Calculated maximum zone-centre phonon frequency without LO shift, formation energy and mean nearest-neighbour distance of crystals that contain arsenic

This table covers 9 crystals that contain arsenic. Their maximum zone-centre phonon frequency without LO shift, formation energy and mean nearest-neighbour distance were calculated with PET-MAD-S 1.6 using UPET 0.3.1.

```
crystal,structure,"max. phonon at Γ, no LO shift (cm⁻¹)",formation energy (eV/atom),mean nearest-neighbour distance (Å)
NaAsNF,R3m,585.18,-1.01,2.0861
BaSrHgAs2,P3m1,148.17,-0.95,3.0290
CsKCa2As2,Pmmm,208.49,-0.77,3.1630
Al2GaAsN2,I-4m2,626.20,-0.68,2.0243
Al6GaAs6N,Cm,625.85,-0.59,2.2956
Ga4AsP3,Pmm2,364.92,-0.50,2.3711
AlIn2As2P,I-4m2,360.61,-0.45,2.5162
Hg2AsCl,R3m,197.86,-0.23,2.6283
Ga2Sb3AsP4,R3m,409.66,0.03,2.4808
```

Between Al2GaAsN2, at 2.0243 Å, and CsKCa2As2, at 3.1630 Å, lie all other mean nearest-neighbour distances of the table. The mean nearest-neighbour distance and the maximum zone-centre phonon frequency without LO shift mostly move in opposite directions in this table. Against the trend, CsKCa2As2 combines a larger mean nearest-neighbour distance than BaSrHgAs2 (3.1630 Å versus 3.0290 Å) with a higher maximum zone-centre phonon frequency without LO shift (208.49 cm⁻¹ versus 148.17 cm⁻¹).